### Log entry: band gap and effective hole mass of crystals that contain lead

The numbers in this table are calculated, not measured: band gap and effective hole mass for 14 crystals that contain lead, from PBEsol runs in VASP 6.6.1. Before these calculations, all structures had been relaxed with PBE.

```
crystal,band gap (eV),hole mass (mₑ)
SnPb4SeS4 (I4mm),0.33,0.27
CdSnPb4Te6 (P-3m1),0.51,0.18
HgPbS2 (P3m1),0.53,0.70
ZnPbSeS (P3m1),0.73,0.78
Cs2GePbI6 (P4/m),0.98,0.16
ZrSn2PbO6 (P4/mmm),1.33,0.46
SnPb2S4 (Ama2),1.62,0.92
HfSnPb2O6 (P4/mmm),2.22,1.66
HfAl2PbO6 (R32),2.30,1.31
SnPbCl4 (R-3m),2.88,1.59
Pb2SO5 (C2/m),3.07,1.93
HfPbO2F2 (R3m),3.33,3.30
Ba3PbS2O10 (Cm),3.39,2.33
BaPb3S2O10 (Cm),3.42,2.49
```

Of all crystals in the table, HfPbO2F2 has the largest effective hole mass (3.30 mₑ) and Cs2GePbI6 the smallest effective hole mass (0.16 mₑ). On the whole, crystals with a larger band gap also have a larger effective hole mass, though not every pair follows this. Cs2GePbI6 and SnPb4SeS4 don't fit this. The band gap of Cs2GePbI6 is larger (0.98 eV vs. 0.33 eV), but its effective hole mass of 0.16 mₑ is smaller than the 0.27 mₑ of SnPb4SeS4. The 7 crystals that contain oxygen have a mean effective hole mass of 1.93 mₑ. For the others the mean is 0.66 mₑ.